Table 1 gives calculated values of density of states near the Fermi level and degree of spin polarisation near the Fermi level for 13 crystals that contain lead. The calculations used SCAN and were run in VASP. All calculations start from structures that had been relaxed with PBEsol. Mean atomic masses are fixed by the composition. They do not depend on the calculations.

| crystal | DOS within 0.2 eV of the Fermi level (states/eV per atom) | degree of spin polarisation (%) | mean atomic mass (u) |
|---|---|---|---|
| VPb2SbO6 (Pmm2) | 0.149 | 68.7 | 68 |
| TaRuPb2O6 (P4/mmm) | 0.210 | 93.0 | 79 |
| TiRuPb2O6 (I4/m) | 0.229 | 100.0 | 66 |
| ReWPb2O6 (Fm-3m) | 0.229 | 81.6 | 88 |
| HfRuPb2O6 (I4/m) | 0.276 | 100.0 | 79 |
| VPbO3 (cubic perovskite) | 0.303 | 99.7 | 61 |
| Ir2Pb2O5 (P4/mmm) | 0.466 | 48.0 | 98 |
| LaV2PbO5 (P4/mmm) | 0.508 | 78.2 | 59 |
| MnAlPb (P4/nmm) | 0.517 | 33.2 | 96 |
| CrSiPb (C2) | 0.561 | 1.2 | 96 |
| HgOs4Pb (P-6m2) | 0.804 | 16.9 | 195 |
| NdV2PbO5 (P4/mmm) | 0.833 | 86.8 | 59 |
| HgRu4Pb (P-6m2) | 0.863 | 16.3 | 135 |

Crystals with a higher degree of spin polarisation near the Fermi level tend to have a lower mean atomic mass. HfRuPb2O6 runs against this tendency when compared with LaV2PbO5. Its degree of spin polarisation near the Fermi level is higher, with 100.0 % as opposed to 78.2 %. Its mean atomic mass, however, is higher, with 79 u as opposed to 59 u. A mean degree of spin polarisation near the Fermi level of 84.0 % is found for the 9 crystals that contain oxygen. The other crystals give a mean of 16.9 %.